# Crystals that contain silicon, calculated Young's modulus, elastic constant C12, Poisson's ratio and Debye temperature

Calculated Young's modulus, elastic constant C12, Poisson's ratio and Debye temperature for 9 crystals that contain silicon. Method PET-OMat-S, program UPET.

| crystal | structure | Young's modulus (GPa) | C12 (GPa) | Poisson's ratio | elastic Debye temperature (K) |
|---|---|---|---|---|---|
| YFeNiSi2 | I-4m2 | 225 | 75.54 | 0.23 | 531.5 |
| FeCo2Si6 | P-3m1 | 178 | 95.33 | 0.29 | 531.7 |
| CoPdSi4 | P4/mmm | 116 | 81.47 | 0.35 | 390.3 |
| CoRuSi4 | P4/mmm | 123 | 103.67 | 0.37 | 402.5 |
| HfTiCoSi2 | I-4m2 | 136 | 141.75 | 0.36 | 349.8 |
| Si7C | P-43m | 162 | 69.91 | 0.24 | 653.1 |
| TiTaSi | P3_212 | 216 | 96.79 | 0.28 | 406.0 |
| SiO2 | P3_221 | 96 | 7.74 | 0.10 | 574.0 |
| Nb3Si | Pm-3n | 157 | 141.77 | 0.35 | 361.8 |

Where the Debye temperature is higher, the elastic constant C12 is mostly lower. TiTaSi vs CoPdSi4: the Debye temperature of TiTaSi is higher (406.0 K vs 390.3 K), its elastic constant C12 higher (96.79 GPa vs 81.47 GPa). Contrary to the trend.